Memo on product of resistivity and mean free path, Drude plasma energy and volume per atom of elemental crystals

For 17 elemental crystals I calculated the product of resistivity and mean free path, Drude plasma energy and volume per atom with optB86b-vdW in VASP 6.6.1. The results are in the table that follows.

| crystal | structure | resistivity × mean free path (×10⁻¹⁶ Ω m²) | Drude plasma energy (eV) | volume per atom (Å³) |
|---|---|---|---|---|
| Ba | fcc | 20.2 | 2.91 | 58.6 |
| Ba | bcc | 22.4 | 3.07 | 58.4 |
| Hf | hcp | 13.7 | 4.22 | 21.9 |
| Ti | fcc | 5.3 | 5.96 | 16.9 |
| Hf | fcc | 6.0 | 6.52 | 21.9 |
| Hf | bcc | 5.3 | 6.62 | 21.6 |
| Li | fcc | 9.5 | 6.62 | 20.6 |
| Zr | fcc | 5.7 | 6.79 | 22.6 |
| Os | hcp | 5.5 | 8.45 | 14.2 |
| Mo | bcc | 5.9 | 8.75 | 15.6 |
| Sn | I4_1/amd | 8.4 | 8.95 | 27.7 |
| Cu | fcc | 6.7 | 9.06 | 11.7 |
| Ag | fcc | 8.4 | 9.17 | 17.1 |
| Pb | fcc | 8.2 | 9.23 | 30.9 |
| Pb | bcc | 7.6 | 9.55 | 30.8 |
| Rh | fcc | 3.2 | 10.09 | 13.7 |
| Ir | fcc | 3.7 | 10.44 | 14.4 |

Product of resistivity and mean free path and volume per atom broadly move together. Most crystals with a larger product of resistivity and mean free path also have a larger volume per atom. One exception is Cu: its product of resistivity and mean free path is larger than that of Hf (bcc) (6.7 ×10⁻¹⁶ Ω m² against 5.3 ×10⁻¹⁶ Ω m²), yet its volume per atom is smaller (11.7 Å³ against 21.6 Å³). No crystal in the table exceeds Ba (fcc) in volume per atom (58.6 Å³), and none falls below Cu (11.7 Å³).